**Refractive index and minimum direct gap for a set of crystals that contain aluminium**

We report the refractive index and minimum direct gap of 8 crystals that contain aluminium, calculated at the EV93 level with VASP. The structures used here come from relaxations with r2SCAN.

```
crystal    structure  long-wavelength refractive index  minimum direct gap (eV)
Al2GeSe        I-42d                              3.09                      1.8
AlAgSe2         P3m1                              2.93                      1.5
AlAgS2          P3m1                              2.64                      2.3
AlGaCu2S4        I-4                              2.58                      1.7
Al2CuAgO4      P-6m2                              2.34                      2.0
AlAgO2          P3m1                              2.29                      2.1
MgAl2Se4       I-42m                              2.24                      2.8
LiAlS2         I-42d                              1.99                      4.3
```

Refractive indices range from 1.99 for LiAlS2 to 3.09 for Al2GeSe. The data show a tendency for refractive index to be lower where minimum direct gap is larger.

Compared with Al2CuAgO4, AlAgS2 has a larger minimum direct gap (2.3 eV versus 2.0 eV) and yet a higher refractive index (2.64 versus 2.34). Replacing one element by its heavier group neighbour raises refractive index each time: AlAgO2 2.29, AlAgS2 2.64, AlAgSe2 2.93. On average, refractive index is 2.75 for the 3 crystals that contain selenium and 2.37 for the rest.